# Table of maximum gap near the Fermi level and maximum atomic spin moment for point defects in crystals that contain sulfur

This table holds calculated maximum gap near the Fermi level and maximum atomic spin moment for 11 point defects in crystals that contain sulfur. The method is PBEsol, the program VASP. The crystal structures come from an earlier relaxation with PBE.

| crystal | crystal structure | defect | max. gap near the Fermi level (eV) | max. spin moment of an atom (μB) |
|---|---|---|---|---|
| S | P3_221 | As-doped, cell of 27 atoms | 0.9 | 0.336 |
| Mg2C2S3O3 | C2 | N-doped, cell of 30 atoms | 2.2 | 0.351 |
| HfTiS4 | Pc | Ti interstitial, cell of 25 atoms | 0.5 | 0.049 |
| RbLuSO | R3m | Rb interstitial, cell of 29 atoms | 1.9 | 0.047 |
| W2MoSeS5 | – | Br-doped, sheet, cell of 27 atoms | 1.3 | 0.364 |
| Li2S | Immm | Li-on-S antisite, +3.6% biaxial strain in the (110) plane, cell of 24 atoms | 0.9 | 0.044 |
| Zr3PtS8 | R-3m | O interstitial, cell of 25 atoms | 0.3 | 1.025 |
| PtSn2Se2S4 | – | Sb-doped, sheet, cell of 27 atoms | 1.0 | 0.130 |
| Cu2ZnSnS4 | I-42m | Zn-on-Sn antisite, cell of 32 atoms | 0.4 | 0.000 |
| K2S | antifluorite | As-doped, cell of 24 atoms | 1.3 | 0.325 |
| LiAuS | Fddd | S-on-Au antisite, cell of 24 atoms | 1.5 | 0.209 |

Across this table, maximum gap near the Fermi level and maximum atomic spin moment are not clearly related. The largest maximum atomic spin moment in the table belongs to the O interstitial in Zr3PtS8, 1.025 μB, the smallest to the Zn-on-Sn antisite in Cu2ZnSnS4, 0.000 μB.